**Table of band gap and maximum atomic spin moment for crystals that contain bromine**

The values in this table are calculated band gap and maximum atomic spin moment for 8 crystals that contain bromine, obtained with PBE as implemented in VASP 6.6.1.

| crystal | structure | band gap (eV) | max. spin moment of an atom (μB) |
|---|---|---|---|
| MnH4Br2O2 | C2/m | 1.9 | 4.47 |
| GdBi2BrO4 | P4/mmm | 1.1 | 6.77 |
| K2ReBr3Cl3 | R3m | 1.0 | 2.35 |
| RbVBr3 | P6_3/mmc | 0.7 | 2.62 |
| CrCuAsBr | R3m | 0.5 | 3.06 |
| Cs2MoBr3Cl3 | R3m | 0.0 | 1.68 |
| K2OsBrCl5 | I4mm | 0.0 | 1.46 |
| Rb4CuPBr3 | P-6m2 | 0.0 | 0.03 |

A larger maximum atomic spin moment is, as a rule, accompanied by a larger band gap. Compare CrCuAsBr and K2ReBr3Cl3: the maximum atomic spin moment is 3.06 μB for CrCuAsBr and 2.35 μB for K2ReBr3Cl3, while the band gap is 0.5 eV and 1.0 eV. So the crystal with the larger maximum atomic spin moment here has the smaller band gap.